With PBEsol in Quantum ESPRESSO 7.5, the band gaps were calculated for 8 crystals of two elements. The table collects the results. For the crystal structures, a prior relaxation with rVV10 was used. No calculation is needed for the mean atomic mass, which follows from the formula alone.

```
crystal  structure  mean atomic mass (u)  band gap (eV)
CrSe2        P-3m1                    70           0.00
AuO2        rutile                    76           0.00
AuO2          Cmcm                    76           0.00
AuO2         Fd-3m                    76           0.00
CdI2          P3m1                   122           2.08
CdI2        P6_3mc                   122           2.04
CdI2     CdI2 type                   122           2.10
CdI2          R-3m                   122           2.12
```

Averaged over the 4 crystals that contain cadmium, the band gap is 2.08 eV, against 0.00 eV for the rest. Across the table, a higher mean atomic mass is mostly found in crystals whose band gap is larger.